**Calculated maximum atomic spin moment and maximum gap near the Fermi level for point defects in crystals that contain oxygen**

The table gives maximum atomic spin moment and maximum gap near the Fermi level of 18 point defects in crystals that contain oxygen. These are calculated values, obtained with PBEsol in GPAW. The input structures had already been relaxed using r2SCAN.

<table>
<tr><th>crystal</th><th>crystal structure</th><th>defect</th><th>max. spin moment of an atom (μB)</th><th>max. gap near the Fermi level (eV)</th></tr>
<tr><td>MnH4Cl2O2</td><td>C2/m</td><td>Se-doped, cell of 36 atoms</td><td>4.39</td><td>0.79</td></tr>
<tr><td>BaTiO3</td><td>Amm2</td><td>Ti-on-Ba antisite, cell of 30 atoms</td><td>0.95</td><td>2.21</td></tr>
<tr><td>AlCuO2</td><td>R-3m</td><td>Au-doped, cell of 28 atoms</td><td>0.76</td><td>0.96</td></tr>
<tr><td>MoPO5</td><td>P4/n</td><td>10% N</td><td>0.73</td><td>1.37</td></tr>
<tr><td>ZnSiO3</td><td>R-3</td><td>Au-doped, cell of 40 atoms</td><td>0.49</td><td>1.81</td></tr>
<tr><td>BeTeO4</td><td>I-4</td><td>Au-doped, cell of 30 atoms</td><td>0.45</td><td>1.53</td></tr>
<tr><td>Zr2HfTiO8</td><td>I-42m</td><td>Zr vacancy, cell of 23 atoms</td><td>0.42</td><td>2.75</td></tr>
<tr><td>SnSiO4</td><td>Cmmm</td><td>6.25% N</td><td>0.32</td><td>0.93</td></tr>
<tr><td>SiO2</td><td>C2</td><td>6.25% N</td><td>0.29</td><td>4.65</td></tr>
<tr><td>BeO</td><td>wurtzite</td><td>middle pair of P dopants, cell of 32 atoms</td><td>0.28</td><td>3.80</td></tr>
<tr><td>ScBO3</td><td>R-3c</td><td>8.33% N</td><td>0.28</td><td>2.35</td></tr>
<tr><td>Al2O3</td><td>R-3</td><td>P-doped, cell of 40 atoms</td><td>0.27</td><td>2.70</td></tr>
<tr><td>Zr3TiO8</td><td>P-43m</td><td>12.5% N</td><td>0.21</td><td>2.55</td></tr>
<tr><td>Y2O3</td><td>P-3m1</td><td>11.1% As</td><td>0.21</td><td>2.15</td></tr>
<tr><td>Mg2SiSnO6</td><td>R3</td><td>Sb-doped, cell of 40 atoms</td><td>0.20</td><td>2.54</td></tr>
<tr><td>ZnI2O6</td><td>P2_1</td><td>12.5% Si</td><td>0.14</td><td>2.56</td></tr>
<tr><td>SrWO4</td><td>I4_1/a</td><td>Ta-doped, cell of 24 atoms</td><td>0.12</td><td>4.14</td></tr>
<tr><td>Li3TaO4</td><td>I-43m</td><td>Li vacancy, cell of 31 atoms</td><td>0.08</td><td>4.12</td></tr>
</table>

The trend is negative. Crystals whose maximum atomic spin moment is larger usually show a smaller maximum gap near the Fermi level. Compare the Zr vacancy in Zr2HfTiO8 and Y2O3 with 11.1% As. Maximum atomic spin moment: 0.42 μB and 0.21 μB. Maximum gap near the Fermi level: 2.75 eV and 2.15 eV. So the Zr vacancy in Zr2HfTiO8 has the larger maximum atomic spin moment but the larger maximum gap near the Fermi level. The maximum gap near the Fermi level of SiO2 with 6.25% N is the largest in the set (4.65 eV). The maximum gap near the Fermi level of Se-doped MnH4Cl2O2 is the smallest (0.79 eV).